Tin vacancies: defect formation energy, maximum gap near the Fermi level and outward shift of the neighbours

This table gives 7 tin vacancies with their defect formation energy, maximum gap near the Fermi level and outward shift of the neighbours, calculated in VASP 6.6.1 with PBEsol.

\begin{tabular}{lrrrrr}
\hline
crystal & crystal structure & defect & defect formation energy (eV) & max. gap near the Fermi level (eV) & mean outward shift of neighbours (Å) \\
\hline
SnS2 & Fd-3m & Sn vacancy, cell of 23 atoms & 3.45 & 0.674 & 0.022 \\
TiPtSn & half-Heusler & Sn vacancy, cell of 23 atoms & 4.49 & 0.215 & -0.007 \\
Zr2AuIrSn2 & R3m & Sn vacancy (10-fold site), cell of 23 atoms & 4.55 & 0.460 & -0.005 \\
HfSnO4 & Cmmm & Sn vacancy, −0.75\% biaxial strain in the (001) plane, cell of 23 atoms & 10.51 & 2.719 & 0.291 \\
Sn2SeS3 & Imm2 & Sn vacancy (next to 4 S and 2 Se), cell of 23 atoms & 3.64 & 0.458 & 0.009 \\
Mg2TiSnO6 & R3 & Sn vacancy, cell of 39 atoms & 10.13 & 2.569 & 0.212 \\
MgSn2Br6 & P-31m & Sn vacancy, cell of 26 atoms & 1.92 & 1.293 & -0.039 \\
\hline
\end{tabular}

On the whole, defect formation energy follows outward shift of the neighbours: the larger the outward shift of the neighbours, the higher the defect formation energy, with exceptions. One exception: the outward shift of the neighbours of the Sn vacancy in SnS2 is larger than that of the Sn vacancy in TiPtSn, 0.022 Å against -0.007 Å, yet its defect formation energy, 3.45 eV, is lower than 4.49 eV. The highest defect formation energy belongs to the Sn vacancy in HfSnO4 (10.51 eV), the lowest defect formation energy to the Sn vacancy in MgSn2Br6 (1.92 eV).